The following table gives calculated values for 6 crystals with the Heusler structure that contain silicon: the net spin moments per atom, obtained with LAK in VASP 6.6.1. The crystal structures were relaxed beforehand with PBEsol. Of the listed quantities, the mean atomic mass is the one that does not depend on the calculations, since the formula determines it.

```
crystal  mean atomic mass (u)  net moment per atom (μB)
MnCo2Si                 50.22                      1.25
FeCo2Si                 50.45                      1.50
FeNi2Si                 50.33                      0.90
MnW2Si                 112.68                      0.23
MnFe2Si                 48.68                      1.53
MnRu2Si                 71.29                      0.77
```

The mean atomic mass mostly runs against the net spin moment per atom: crystals with a larger net spin moment per atom generally show a lower mean atomic mass. The trend does not hold for FeCo2Si and MnCo2Si. Although FeCo2Si has the larger net spin moment per atom, 1.50 μB compared with 1.25 μB, its mean atomic mass of 50.45 u is higher than that of MnCo2Si, 50.22 u.

With 1.53 μB, the net spin moment per atom of MnFe2Si is the largest in the table. The net spin moment per atom of MnW2Si, 0.23 μB, is the smallest. If we take only the 3 crystals that contain iron, the mean net spin moment per atom is 1.31 μB. The crystals outside this group give a mean of 0.75 μB.